The table lists 13 crystals that contain oxygen with their electronic permittivity, volume per atom, Poisson's ratio and shear modulus, calculated with LDA in VASP.

| crystal | electronic relative permittivity | volume per atom (Å³) | Poisson's ratio | shear modulus (GPa) |
|---|---|---|---|---|
| LiTaO2 (P6_3/mmc) | 7.725 | 9.2 | 0.228 | 121.99 |
| NaLi3O2 (Pn-3m) | 2.917 | 9.5 | 0.385 | 19.76 |
| Li2SO3 (Cc) | 2.933 | 10.0 | 0.278 | 32.92 |
| TiO2 (rutile) | 8.029 | 10.1 | 0.302 | 112.04 |
| TiGeO3 (cubic perovskite) | 9.689 | 11.1 | 0.307 | 93.35 |
| VGaO4 (Cmcm) | 4.477 | 11.1 | 0.265 | 61.03 |
| Hf4TiSi2SnO16 (P-4m2) | 4.409 | 11.3 | 0.357 | 72.57 |
| BaTiO3 (R3m) | 6.296 | 12.4 | 0.291 | 69.82 |
| BaSrTiSnO6 (Pmm2) | 4.971 | 12.7 | 0.251 | 98.61 |
| TaSbO5 (Pm) | 4.582 | 13.5 | 0.336 | 69.78 |
| LuTaO4 (I-4m2) | 4.495 | 13.7 | 0.385 | 47.42 |
| SrCaO2 (R-3m) | 3.915 | 14.7 | 0.239 | 72.30 |
| Cs4WTeO6 (P3) | 3.357 | 25.0 | 0.404 | 5.47 |

TiGeO3 has the highest electronic permittivity (9.689) and NaLi3O2 the lowest electronic permittivity (2.917). As a rule, the electronic permittivity rises with the shear modulus in this table. An exception is Hf4TiSi2SnO16: its shear modulus is higher than that of TaSbO5 (72.57 GPa against 69.78 GPa), yet its electronic permittivity is lower (4.409 against 4.582). The tendency is also not followed by SrCaO2 when compared with LuTaO4. Although a higher shear modulus is recorded for SrCaO2 (72.30 GPa, against 47.42 GPa for LuTaO4), its electronic permittivity of 3.915 is lower than that of LuTaO4, which is 4.495. Mean electronic permittivity: 6.679 for the 5 crystals that contain titanium, 4.300 for all others.

These results do not establish that every crystal listed can be made. Some have been described only on paper.